Films that contain aluminium compared by minimum direct gap and electron affinity

Values: minimum direct gap and electron affinity of 10 films that contain aluminium, obtained from r2SCAN calculations run in VASP. Before these calculations, the structures were relaxed using PBEsol.

```
crystal            crystal structure                     film  minimum direct gap (eV)  electron affinity (eV)
Al2AsP(11-20)                    R3m                    5.9 Å                      0.5                    5.13
AlGa3As2P2(11-20)                R3m                    5.9 Å                      0.7                    4.98
Al4GaAs5(100)                    I-4                   13.5 Å                      0.8                    4.38
InAlN2(010)                        –  12 Å, In at the surface                      1.5                    3.96
AlAs(11-20)                 wurtzite                   16.0 Å                      2.0                    3.75
Al4SbAs2P(11-20)                 R3m                    4.1 Å                      2.2                    3.68
AlN(110)                 zinc blende                    9.3 Å                      3.4                    2.80
LiAlF4(110)                        –    9 Å, F at the surface                      7.6                    2.62
ScAlN2(110)                   P4/mmm                   10.7 Å                      1.7                    2.02
Al2O3(0001)                        –  13 Å, Al at the surface                      5.7                    1.23
```

At the extremes of electron affinity stand Al2AsP(11-20) with 5.13 eV and Al2O3(0001) with 1.23 eV. The electron affinity mostly falls as the minimum direct gap rises: a larger minimum direct gap tends to come with a smaller electron affinity.

Compare Al4SbAs2P(11-20) and ScAlN2(110): the minimum direct gap is 2.2 eV against 1.7 eV, so larger for Al4SbAs2P(11-20), but the electron affinity of Al4SbAs2P(11-20), 3.68 eV, is larger than the 2.02 eV of ScAlN2(110). Mean electron affinity: 4.38 eV for the 5 crystals that contain arsenic, 2.53 eV for the rest.